This table covers 9 crystals that contain zirconium. The columns give densities of states near the Fermi level, calculated with AM05 using SIESTA. All structures come from an earlier relaxation with PBE. The mean atomic mass is not a result of the calculations. It follows from the formula.

| crystal | DOS within 0.2 eV of the Fermi level (states/eV per atom) | mean atomic mass (u) |
|---|---|---|
| Zr4C3N (R-3m) | 0.165 | 51.9 |
| ZrSi2 (Cmcm) | 0.236 | 49.1 |
| ZrTa2C3 (Immm) | 0.291 | 81.5 |
| ZrTiSi2 (Pmn2_1) | 0.298 | 48.8 |
| ZrTiNb2N4 (C2/m) | 0.336 | 47.6 |
| ZrNbPb2O6 (Fm-3m) | 0.373 | 69.5 |
| ZrZn3 (P6_3/mmc) | 0.435 | 71.8 |
| Zr2Hf2N3 (R3m) | 0.641 | 83.1 |
| ZrV4N5 (R-3m) | 0.685 | 36.5 |

No clear pattern links the density of states near the Fermi level to the mean atomic mass in this set.